A survey of films with (001) faces by calculated surface energy, electron affinity, minimum direct gap and mean nearest-neighbour distance

Listed below are 9 films with (001) faces, each with its surface energy, electron affinity, minimum direct gap and mean nearest-neighbour distance as calculated with LDA in CP2K 2026.2.

| crystal | crystal structure | film | surface energy (J/m²) | electron affinity (eV) | minimum direct gap (eV) | mean nearest-neighbour distance (Å) |
|---|---|---|---|---|---|---|
| KCl(001) | rock salt | 18.7 Å | 0.20 | 1.387 | 5.0 | 3.0388 |
| CdBiS2Cl(001) | Pnma | 18.8 Å | 0.59 | 4.365 | 0.8 | 2.5598 |
| CdCl2(001) | Pnnm | 9.7 Å | 0.48 | 5.059 | 2.3 | 2.5223 |
| SnO2(001) | Fd-3m | 9.0 Å | 1.09 | 5.594 | 1.1 | 2.0504 |
| AlN(001) | rock salt | 6.1 Å | 1.67 | 1.564 | 3.6 | 1.9896 |
| ZrTiO4(001) | P2/c | 5.2 Å | 1.29 | 3.420 | 2.9 | 1.8953 |
| MgF2(001) | rutile | 4.6 Å | 1.43 | 2.163 | 5.5 | 1.8921 |
| CaMoO4(001) | I4_1/a | 5.7 Å | 0.70 | 4.091 | 3.5 | 1.8595 |
| TiO2(001) | C2/m | 12.5 Å | 0.80 | 4.738 | 2.8 | 1.8365 |

Crystals with a larger electron affinity mostly have a smaller minimum direct gap. An exception appears with CdCl2(001) and CdBiS2Cl(001). Although CdCl2(001) has the larger electron affinity (5.059 eV against 4.365 eV), its minimum direct gap of 2.3 eV is larger than the 0.8 eV of CdBiS2Cl(001).